Table of crystals that contain silver with maximum zone-centre phonon frequencies without LO shift

We calculate maximum zone-centre phonon frequencies without LO shift for 11 crystals that contain silver with PBE, running GPAW, and list the results below. Mean atomic mass needs no calculation. The formula fixes it.

| crystal | mean atomic mass (u) | max. phonon at Γ, no LO shift (cm⁻¹) |
|---|---|---|
| Al2CuAgO4 (P-6m2) | 36.2 | 788 |
| Al3Ag (P4/mmm) | 47.2 | 283 |
| LiAg2 (CdI2 type) | 74.2 | 349 |
| Y3Ag2 (P4/mbm) | 96.5 | 139 |
| Ag2Bi (P6/mmm) | 141.6 | 120 |
| LiAg2Sb (Heusler) | 86.1 | 224 |
| LaAgTeO (P3m1) | 97.6 | 316 |
| Ba2AgSb (Heusler) | 126.1 | 87 |
| Ag2Se (I4/mmm) | 98.2 | 68 |
| Al5AgS8 (F-43m) | 35.7 | 455 |
| Li2AgSb (Cmcm) | 60.9 | 355 |

Al2CuAgO4 has the highest maximum zone-centre phonon frequency without LO shift in the table, at 788 cm⁻¹, and Ag2Se the lowest, at 68 cm⁻¹. We see a general tendency for a higher maximum zone-centre phonon frequency without LO shift to go with a lower mean atomic mass. LiAg2 and Al3Ag do not fit the tendency. With the higher maximum zone-centre phonon frequency without LO shift (349 cm⁻¹ against 283 cm⁻¹), LiAg2 still has the higher mean atomic mass (74.2 u against 47.2 u). The 3 crystals that contain aluminium have a mean maximum zone-centre phonon frequency without LO shift of 509 cm⁻¹. The others average 207 cm⁻¹.